Below you will find 14 crystals of space group R-3m. Their elastic constant C13, shear modulus and density were calculated with PET-OMat-S, and UPET was the program used.

| crystal | C13 (GPa) | shear modulus (GPa) | density (g/cm³) |
|---|---|---|---|
| Ni3Bi3S8 | 53.29 | 22 | 5.942 |
| Al2Cu5Ag | 74.14 | 31 | 7.529 |
| Mg4SnSe3S2 | 39.37 | 36 | 4.075 |
| K4BeSb2 | 5.47 | 4 | 2.349 |
| VMn4Cr2W | 150.45 | 101 | 9.718 |
| TiCrC2 | 132.55 | 165 | 5.533 |
| Na4HgAs2 | 7.71 | 12 | 3.621 |
| Fe2CoPd | 125.71 | 40 | 9.105 |
| Co2Ni3Si10 | 109.95 | 49 | 4.891 |
| CuRhO2 | 138.04 | 32 | 6.873 |
| Sc5Ga2N7 | 85.31 | 126 | 4.967 |
| HgPSe2 | 43.96 | 14 | 7.297 |
| TiNbAl2Ni4 | 123.84 | 53 | 6.806 |
| CoNi2RuSi8 | 125.16 | 38 | 5.095 |

Among these crystals, VMn4Cr2W has the highest elastic constant C13 (150.45 GPa). The lowest value, 5.47 GPa, is found for K4BeSb2. Next, compare shear modulus and elastic constant C13. In this table, a higher shear modulus usually goes along with a higher elastic constant C13. Exceptions do occur, such as Sc5Ga2N7 compared with CuRhO2. With 126 GPa against 32 GPa, Sc5Ga2N7 has the higher shear modulus, but its elastic constant C13 (85.31 GPa) is lower than that of CuRhO2 (138.04 GPa).